**Calculated maximum zone-centre phonon frequency without LO shift, mean nearest-neighbour distance, formation energy and minimum optical phonon frequency for crystals that contain indium**

Calculated values of maximum zone-centre phonon frequency without LO shift, mean nearest-neighbour distance, formation energy and minimum optical phonon frequency for 7 crystals that contain indium follow. Method: PET-OMAD-S, program: UPET.

| crystal | structure | max. phonon at Γ, no LO shift (cm⁻¹) | mean nearest-neighbour distance (Å) | formation energy (eV/atom) | min. optical phonon at Γ (cm⁻¹) |
|---|---|---|---|---|---|
| Ga2In5As6N | R3m | 493 | 2.47 | −0.10 | 24.73 |
| AlIn2SbN2 | P3m1 | 540 | 2.18 | −0.19 | 25.83 |
| In2AuSb2 | P2/c | 144 | 2.87 | −0.05 | 26.07 |
| AlIn2Sb2P | Imm2 | 342 | 2.62 | −0.12 | 38.09 |
| Ga3In2As3N2 | Imm2 | 483 | 2.28 | −0.09 | 43.89 |
| Al2GaInBP5 | R3m | 701 | 2.27 | −0.24 | 46.24 |
| AlIn4BAs6 | C222 | 499 | 2.41 | −0.10 | 48.61 |

The formation energy is highest for In2AuSb2 at −0.05 eV/atom and lowest for Al2GaInBP5 at −0.24 eV/atom. A higher maximum zone-centre phonon frequency without LO shift tends to go with a lower formation energy in this set. Compare Ga2In5As6N with AlIn2Sb2P: maximum zone-centre phonon frequency without LO shift 493 cm⁻¹ and 342 cm⁻¹, formation energy −0.10 eV/atom and −0.12 eV/atom. Here the higher maximum zone-centre phonon frequency without LO shift comes with the higher formation energy. Mean formation energy: −0.16 eV/atom for the 4 entries that contain aluminium, −0.08 eV/atom for the rest.